The table below lists the band gap, volume per atom and density of 10 crystals of space group I-42d, as calculated with rSCAN in VASP 6.6.1.

```
crystal  band gap (eV)  volume per atom (Å³)  density (g/cm³)
LiInTe2          1.866                  33.4            4.685
LiAlTe2          2.723                  30.2            3.980
LiGaTe2          2.051                  30.1            4.579
CaPbP2           1.055                  29.4            4.364
InAgSe2          0.351                  28.0            5.641
MgPbP2           0.738                  26.4            4.618
LiGaSe2          2.651                  23.3            4.180
MgSiP2           1.608                  20.7            2.291
LiGaS2           3.607                  19.9            2.940
SiO2             6.549                  14.9            2.236
```

Of the crystals in the table, LiInTe2 has the largest volume per atom, at 33.4 Å³, and SiO2 the smallest, at 14.9 Å³. In general, the larger the volume per atom, the higher the density, with some exceptions. The comparison of LiAlTe2 with MgPbP2 runs against this tendency. Although the volume per atom of LiAlTe2 is larger, at 30.2 Å³ compared with 26.4 Å³, its density of 3.980 g/cm³ is lower than the 4.618 g/cm³ of MgPbP2. Throughout, the density is computed from the mean atomic mass and the volume per atom: the former, in u, is divided by the latter, in Å³, and the quotient is multiplied by 1.6605 to yield g/cm³. For the series LiGaS2 19.9 Å³, LiGaSe2 23.3 Å³, LiGaTe2 30.1 Å³, which changes one element down a group, the volume per atom grows at each step without interruption.